Calculated densities of states near the Fermi level of crystals of space group Pm that contain sulfur

Calculations with LDA in FLEUR supply the densities of states near the Fermi level of 7 crystals of space group Pm that contain sulfur, and these values make up the table below. The structures on which these results rest had been relaxed with PBE+D3(BJ) beforehand. The mean atomic mass requires no calculation of the kind described above, since it is fixed by the formula.

```json
[
  {"crystal": "GaAsSe2S2", "mean atomic mass (u)": 61, "DOS within 0.2 eV of the Fermi level (states/eV per atom)": 0.52},
  {"crystal": "ReMoS4", "mean atomic mass (u)": 68, "DOS within 0.2 eV of the Fermi level (states/eV per atom)": 0.46},
  {"crystal": "HfMoS4", "mean atomic mass (u)": 67, "DOS within 0.2 eV of the Fermi level (states/eV per atom)": 0.55},
  {"crystal": "TiMoS4", "mean atomic mass (u)": 45, "DOS within 0.2 eV of the Fermi level (states/eV per atom)": 0.59},
  {"crystal": "VGaSe2S2", "mean atomic mass (u)": 57, "DOS within 0.2 eV of the Fermi level (states/eV per atom)": 0.51},
  {"crystal": "ZrSnSe2S2", "mean atomic mass (u)": 72, "DOS within 0.2 eV of the Fermi level (states/eV per atom)": 0.20},
  {"crystal": "ReMoSe2S2", "mean atomic mass (u)": 84, "DOS within 0.2 eV of the Fermi level (states/eV per atom)": 0.45}
]
```

Among these crystals, TiMoS4 has the highest density of states near the Fermi level and ZrSnSe2S2 the lowest. A general tendency may be observed here: the higher the mean atomic mass, the lower, as a rule, the density of states near the Fermi level. The tendency does not hold in every case. Compare HfMoS4 and VGaSe2S2: the former has the higher mean atomic mass (67 u against 57 u), but its density of states near the Fermi level is higher (0.55 states/eV per atom against 0.51 states/eV per atom). The mean density of states near the Fermi level is 0.42 states/eV per atom among the 4 crystals that contain selenium and 0.53 states/eV per atom among the rest.